# Calculated density of states at the Fermi level, work function and surface energy of films with (100) faces

Below are the density of states at the Fermi level, work function and surface energy of 10 films with (100) faces. All values were calculated with PBE in VASP.

| crystal | crystal structure | film | DOS at the Fermi level (states/eV per atom) | work function (eV) | surface energy (J/m²) |
|---|---|---|---|---|---|
| TiWO4(100) | P-42_1m | 9.6 Å | 0.368 | 5.0 | 0.802 |
| LuZrAu4(100) | C2/m | 4.4 Å | 0.830 | 4.7 | 1.158 |
| NiPtGe2(100) | Pmn2_1 | 5.5 Å | 0.658 | 4.5 | 1.200 |
| GaNi2As(100) | Pmn2_1 | 10.4 Å | 0.492 | 4.6 | 1.218 |
| Ti2NiSn(100) | Ama2 | 4.6 Å | 1.465 | 4.2 | 1.253 |
| Cu5Pt(100) | C2/m | 12.9 Å | 0.361 | 4.9 | 1.286 |
| NiRuGe2(100) | P2_1 | 14.3 Å | 0.452 | 4.4 | 1.403 |
| AlNi2As(100) | Pmn2_1 | 10.6 Å | 0.497 | 4.7 | 1.412 |
| Al2GaPtRu2(100) | Cmmm | 8.5 Å | 0.549 | 4.8 | 1.924 |
| TaMo(100) | Cmmm | 6.5 Å | 1.727 | 3.9 | 3.301 |

As a tendency, crystals with a higher density of states at the Fermi level showed a smaller work function. This did not hold for LuZrAu4(100) and NiRuGe2(100). LuZrAu4(100) had a higher density of states at the Fermi level (0.830 states/eV per atom, against 0.452 states/eV per atom for NiRuGe2(100)), and yet its work function was larger: 4.7 eV against 4.4 eV.